### Effective electron mass, effective hole mass, ionisation energy and electron affinity of selected sheets that contain oxygen

For 8 sheets that contain oxygen we give the effective electron mass, effective hole mass, ionisation energy and electron affinity. All values were computed with r2SCAN+rVV10 using the unnamed plane-wave code.

| crystal | form | electron mass (mₑ) | hole mass (mₑ) | ionisation energy (eV) | electron affinity (eV) |
|---|---|---|---|---|---|
| TiGeO3 | single layer | 5.51 | 1.25 | 6.091 | 4.093 |
| MgMn2O8 | single layer | 5.17 | 2.01 | 8.719 | 6.623 |
| V2O5 | single layer | 2.53 | 3.41 | 9.175 | 6.645 |
| MgTiO3 | single layer | 1.95 | 1.96 | 5.399 | 1.446 |
| CrClO | 3 layers | 1.20 | 0.88 | 6.394 | 4.812 |
| MoO3 | single layer | 0.66 | 1.16 | 8.857 | 6.647 |
| ZnSn2O3 | single layer | 0.57 | 7.69 | 5.304 | 2.910 |
| WMoO6 | 2 layers | 0.54 | 1.16 | 9.167 | 7.457 |

WMoO6 has the largest electron affinity in the table (7.457 eV) and MgTiO3 the smallest (1.446 eV). On the whole, the ionisation energy is higher where the electron affinity is larger. MoO3 and V2O5 go against this: MoO3 has the larger electron affinity (6.647 eV against 6.645 eV), yet its ionisation energy is lower (8.857 eV against 9.175 eV).